For 11 crystals of three elements, the density of states near the Fermi level and density given here were obtained from PBEsol+U calculations carried out with VASP.

| crystal | structure | DOS within 0.2 eV of the Fermi level (states/eV per atom) | density (g/cm³) |
|---|---|---|---|
| Cu2SnO4 | I-42m | 0.301 | 6.1 |
| LuVO3 | cubic perovskite | 0.508 | 8.7 |
| CuGeO2 | P4/nmm | 0.238 | 5.0 |
| VRuO4 | Cmmm | 0.565 | 6.0 |
| SrZr3O6 | P4/mmm | 0.540 | 5.5 |
| LaVO3 | cubic perovskite | 0.543 | 7.0 |
| MoSeO2 | P4/mmm | 0.137 | 4.8 |
| Ca2Ti2O5 | P4/mmm | 0.155 | 3.8 |
| Sr2Ti2O5 | P4/mmm | 0.194 | 4.9 |
| LuTiSi | P4/nmm | 0.899 | 7.4 |
| NbMoO4 | Cmmm | 0.495 | 6.2 |

There is a general tendency for the density of states near the Fermi level to be higher in crystals whose density is higher. The tendency does not hold for every pair. LuVO3 has the higher density (8.7 g/cm³ against 6.0 g/cm³ for VRuO4), yet its density of states near the Fermi level of 0.508 states/eV per atom is lower than that of VRuO4, at 0.565 states/eV per atom.